The table below lists the Poisson's ratio, shear modulus and transverse speed of sound of 12 crystals of space group Cmc2_1, as calculated with PET-OMAD-S in UPET.

| crystal | Poisson's ratio | shear modulus (GPa) | transverse speed of sound (km/s) |
|---|---|---|---|
| Mg2PbSe2S | 0.40 | 6.51 | 1.21 |
| Mg2HgSe2S | 0.38 | 12.76 | 1.64 |
| Cu2SiO3 | 0.36 | 19.03 | 2.00 |
| In3AsP2 | 0.30 | 27.96 | 2.35 |
| Zn3TeS2 | 0.30 | 30.10 | 2.47 |
| Si2As2O | 0.12 | 33.53 | 2.99 |
| Si2P2O | 0.09 | 36.32 | 3.85 |
| Al2O3 | 0.30 | 46.44 | 4.27 |
| Pt4Si3Ge | 0.35 | 60.96 | 2.18 |
| HfSi2C3 | 0.30 | 88.95 | 3.74 |
| Si2N2O | 0.20 | 97.02 | 5.91 |
| AlB2N3 | 0.22 | 201.10 | 7.58 |

The highest shear modulus in the table was that of AlB2N3 (201.10 GPa), and the lowest was that of Mg2PbSe2S (6.51 GPa). The table showed a tendency for the transverse speed of sound to be higher in crystals where the shear modulus was higher.

This tendency did not hold for Pt4Si3Ge and Si2As2O. Although Pt4Si3Ge had the higher shear modulus (60.96 GPa against 33.53 GPa), its transverse speed of sound of 2.18 km/s was lower than the 2.99 km/s of Si2As2O. The series Si2N2O 97.02 GPa, Si2P2O 36.32 GPa, Si2As2O 33.53 GPa differed only in one element, taken from successive rows of the same group, and showed a drop in shear modulus at each step.